**Crystals of two elements: Fermi velocity and density of states near the Fermi level**

Listed below are 10 crystals of two elements with their Fermi velocity and density of states near the Fermi level, as calculated with LDA in Elk. The geometries used here came from an earlier relaxation with r2SCAN. The mean atomic mass listed for each crystal followed from its formula and was not computed.

```
crystal  structure  mean Fermi velocity (×10⁵ m/s)  mean atomic mass (u)  DOS within 0.2 eV of the Fermi level (states/eV per atom)
HfCu2       I4/mmm                             2.7                 101.9                                                        0.5
Hf2N     CdI2 type                             3.0                 123.7                                                        0.8
PbS       P4_2/mmc                             3.4                 119.6                                                        0.6
HfPt2       I4/mmm                             4.2                 189.6                                                        0.6
HfBe2       P6/mmm                             4.7                  65.5                                                        0.6
NbS        WC type                             5.6                  62.5                                                        0.6
MoB           Cmcm                             5.6                  53.4                                                        0.5
YB2         P6/mmm                             5.9                  36.8                                                        0.3
GaSe      P6_3/mmc                             6.7                  74.3                                                        0.4
CuAu2       I4/mmm                            10.3                 152.5                                                        0.3
```

CuAu2 showed the highest Fermi velocity in the table (10.3 ×10⁵ m/s), while the lowest Fermi velocity, 2.7 ×10⁵ m/s, was found for HfCu2. A higher density of states near the Fermi level mostly went together with a lower Fermi velocity. The tendency did not hold for HfPt2 and HfCu2. With a higher density of states near the Fermi level (0.6 states/eV per atom against 0.5 states/eV per atom), HfPt2 nevertheless had the higher Fermi velocity of the two (4.2 ×10⁵ m/s against 2.7 ×10⁵ m/s).